### Effective electron mass, minimum direct gap and effective hole mass for a set of crystals that contain germanium

Below are effective electron mass, minimum direct gap and effective hole mass for 9 crystals that contain germanium. These are calculated values, obtained with r2SCAN+D3(BJ) in VASP 6.6.1. All structures had first been relaxed using PBEsol.

| crystal | electron mass (mₑ) | minimum direct gap (eV) | hole mass (mₑ) |
|---|---|---|---|
| Li4GeO4 (Cmcm) | 0.574 | 4.965 | 1.97 |
| Mg2SiGeO6 (R3) | 0.422 | 5.607 | 2.24 |
| Ge5PbC6 (P3m1) | 0.400 | 1.284 | 0.46 |
| SiGeSn2O8 (Cmm2) | 0.256 | 2.146 | 1.51 |
| GeO2 (rutile) | 0.252 | 2.282 | 1.30 |
| CsGeBr3 (R3m) | 0.135 | 0.685 | 0.06 |
| SiGeP2O (Cc) | 0.397 | 1.540 | 0.67 |
| Mg2GeSnO6 (R3) | 0.332 | 4.042 | 1.91 |
| SiGeAs2O (Cc) | 0.350 | 1.252 | 0.52 |

The minimum direct gap and the effective hole mass tend to increase together in this table. An exception: Ge5PbC6 has a larger minimum direct gap than SiGeAs2O (1.284 eV against 1.252 eV), yet its effective hole mass of 0.46 mₑ is smaller than the 0.52 mₑ of SiGeAs2O. The minimum direct gap ranges from 0.685 eV for CsGeBr3 to 5.607 eV for Mg2SiGeO6.